## Maximum atomic spin moments of crystals that contain platinum

The table lists the maximum atomic spin moments of 9 crystals that contain platinum, calculated with PBEsol in CP2K. The crystal structures were relaxed beforehand with r2SCAN. Mean atomic mass: taken from the formula, not from the calculations.

```
crystal,structure,mean atomic mass (u),max. spin moment of an atom (μB)
Mn3PtAs,P-4m2,87,4.149
Mn3PtO,P-4m2,75,4.064
Mn3PtC,P-4m2,74,3.292
FePt,CsCl type,125,3.267
FeNi2Pt,Pm,92,3.121
Al4CoPtIr2,Cmmm,93,0.959
Al7Co3Ni2Pt2,P2/m,62,0.772
Ni3Pt,Cu3Au type,93,0.755
Al7Co4NiPt2,Pm,62,0.716
```

Of all entries, Mn3PtAs has the largest maximum atomic spin moment and Al7Co4NiPt2 the smallest: 4.149 μB and 0.716 μB. The maximum atomic spin moment does not follow the mean atomic mass in any clear way. FeNi2Pt and Al4CoPtIr2: mean atomic mass 92 u and 93 u, maximum atomic spin moment 3.121 μB and 0.959 μB. Almost equal in the one, clearly apart in the other.